Computed values: electron affinity, minimum direct gap and ionisation energy of sheets that contain tin

Below you will find 11 sheets that contain tin. Their electron affinity, minimum direct gap and ionisation energy were calculated with SCAN, and VASP 6.6.1 was the program used. The structures used here were relaxed beforehand with a different method, PBEsol.

<table>
<tr><th>crystal</th><th>electron affinity (eV)</th><th>minimum direct gap (eV)</th><th>ionisation energy (eV)</th></tr>
<tr><td>SnS</td><td>2.99</td><td>1.63</td><td>4.590</td></tr>
<tr><td>Sn2SeS</td><td>3.22</td><td>1.20</td><td>4.363</td></tr>
<tr><td>SnSe</td><td>3.33</td><td>0.90</td><td>4.226</td></tr>
<tr><td>SnTe</td><td>3.35</td><td>0.62</td><td>3.965</td></tr>
<tr><td>SnI2</td><td>3.70</td><td>2.68</td><td>5.993</td></tr>
<tr><td>PtSnS4</td><td>4.79</td><td>2.12</td><td>6.372</td></tr>
<tr><td>Hf4PtSnS12</td><td>4.97</td><td>1.75</td><td>6.633</td></tr>
<tr><td>GeSnSe4</td><td>5.54</td><td>0.60</td><td>5.986</td></tr>
<tr><td>GeSnS4</td><td>5.54</td><td>1.44</td><td>6.774</td></tr>
<tr><td>Hf2TiSnS8</td><td>5.69</td><td>1.17</td><td>6.636</td></tr>
<tr><td>Hf4TiSnS12</td><td>5.86</td><td>0.77</td><td>6.622</td></tr>
</table>

Next, compare electron affinity and ionisation energy. In this table, a larger electron affinity usually goes along with a higher ionisation energy. Not every pair follows it. Compare SnTe and SnS: the electron affinity of SnTe is 3.35 eV, that of SnS is 2.99 eV, but for the ionisation energy we find 3.965 eV for SnTe and 4.590 eV for SnS, so the ionisation energy of SnTe is lower. The largest electron affinity belongs to Hf4TiSnS12, at 5.86 eV. At the other end sits SnS, whose electron affinity of 2.99 eV is the smallest in the table. Of the crystals listed, 3 contain hafnium. Their mean electron affinity is 5.51 eV, while the others have a mean of 4.06 eV.